**Calculated volume per atom, longitudinal speed of sound and elastic constant C12 of crystals that contain phosphorus**

The following table gathers 8 crystals that contain phosphorus, together with their volume per atom, longitudinal speed of sound and elastic constant C12 as calculated at the MACE-MPA-0 level in MACE.

```
crystal      structure  volume per atom (Å³)  longitudinal speed of sound (km/s)  C12 (GPa)
Rh2P      antifluorite                14.031                                6.28      116.2
MnWAsP            P3m1                14.212                                5.49      103.5
Ir2P      antifluorite                14.245                                5.23      149.1
Ga2PN            P-4m2                16.096                                5.18       39.1
Nb2P3            P-6m2                16.396                                6.84       73.6
Al8P7N             R3m                19.433                                7.79       84.2
Nb2Cd3P4         P-43m                22.690                                4.65       63.3
CsP2       cubic Laves                24.227                                4.33       14.8
```

The volume per atom is largest for CsP2, at 24.227 Å³, and smallest for Rh2P, at 14.031 Å³. As a rule, though not without exceptions, the crystals whose volume per atom is larger are those whose elastic constant C12 is lower. You can see an exception in Al8P7N and Ga2PN: Al8P7N has the larger volume per atom of the two, 19.433 Å³ compared with 16.096 Å³, and still its elastic constant C12 (84.2 GPa) is higher than that of Ga2PN (39.1 GPa).